The following table covers 8 germanium vacancies in crystals that contain germanium. Their outward shift of the neighbours and defect formation energy are not measured values but results of SevenNet-l3i5 calculations that I carried out with SevenNet.

| crystal | crystal structure | defect | mean outward shift of neighbours (Å) | defect formation energy (eV) |
|---|---|---|---|---|
| SrGe2PbO6 | P4/mmm | Ge vacancy, cell of 29 atoms | 0.267 | 4.51 |
| Ge3N4 | I-43d | Ge vacancy, cell of 27 atoms | 0.048 | 8.22 |
| GeSb2Te4 | R-3m | Ge vacancy, cell of 27 atoms | 0.006 | 1.10 |
| Si4Ge7Sn3 | I-4m2 | Ge vacancy (site 1 of 4), cell of 27 atoms | −0.084 | 2.35 |
| Si5Ge3 | P3m1 | Ge vacancy (site 2 of 3), cell of 31 atoms | −0.324 | 2.57 |
| Si3Ge5 | Cm | Ge vacancy (site 10 of 10), cell of 31 atoms | −0.336 | 1.73 |
| Si3Ge7 | R3m | Ge vacancy (site 6 of 7), cell of 29 atoms | −0.347 | 2.01 |
| Ge3Pb | P-4m2 | Ge vacancy (next to 4 Ge), cell of 31 atoms | −0.714 | 0.70 |

A higher defect formation energy usually goes together with a larger outward shift of the neighbours in this table. The tendency does not hold for the Ge vacancy in Si5Ge3 and the Ge vacancy in GeSb2Te4. The defect formation energy is 2.57 eV for the Ge vacancy in Si5Ge3 and 1.10 eV for the Ge vacancy in GeSb2Te4, so it is higher for the Ge vacancy in Si5Ge3, whereas the outward shift of the neighbours of the Ge vacancy in Si5Ge3 (−0.324 Å) is smaller than that of the Ge vacancy in GeSb2Te4 (0.006 Å). The Ge vacancy in Ge3N4 has the highest defect formation energy in the table, at 8.22 eV, while the Ge vacancy in Ge3Pb has the lowest, at 0.70 eV. The energies listed are those of neutral defects, where atoms are exchanged with the pure elements.